## Calculated bulk modulus and elastic constant C13 of crystals that contain indium

Calculations with PET-OMat-S+D3(BJ) in UPET were carried out for 18 crystals that contain indium, and the resulting bulk modulus and elastic constant C13 are tabulated below.

```
crystal      structure  bulk modulus (GPa)  C13 (GPa)
GaInSeS          P-6m2               29.67         11
InS              P-6m2               29.42         13
InTe             P-6m2               24.56         13
InSe               R3m               28.07         14
InSe             P-6m2               29.15         14
InBi3Te3Se3        R3m               36.82         26
InAlSb2           P3m1               45.52         27
In2SbAs           P3m1               45.26         28
In8As7P             R3               54.55         37
Al3In2AsP4         R3m               74.84         42
AlInSe3            R3c               69.49         43
AlGa2InS6           R3               87.62         52
AlIn3S6             R3               81.68         53
YIn5N6           P-3m1              155.73         80
AlGa4InN6           R3              168.53         83
Sc2Al2InN5        R-3m              210.29         84
ScInN2             R3m              133.01         85
InAlN2            P3m1              155.97         87
```

A tendency can be seen in the table: where the elastic constant C13 is higher, the bulk modulus is usually higher too. If InSe (R3m) is compared with GaInSeS, the tendency is seen to be reversed. The elastic constant C13 of InSe (R3m) (14 GPa) is higher than that of GaInSeS (11 GPa), whereas its bulk modulus (28.07 GPa) is lower than that of GaInSeS (29.67 GPa).

It should be kept in mind that such calculations cannot establish whether every crystal listed can be made. Some are known only on paper.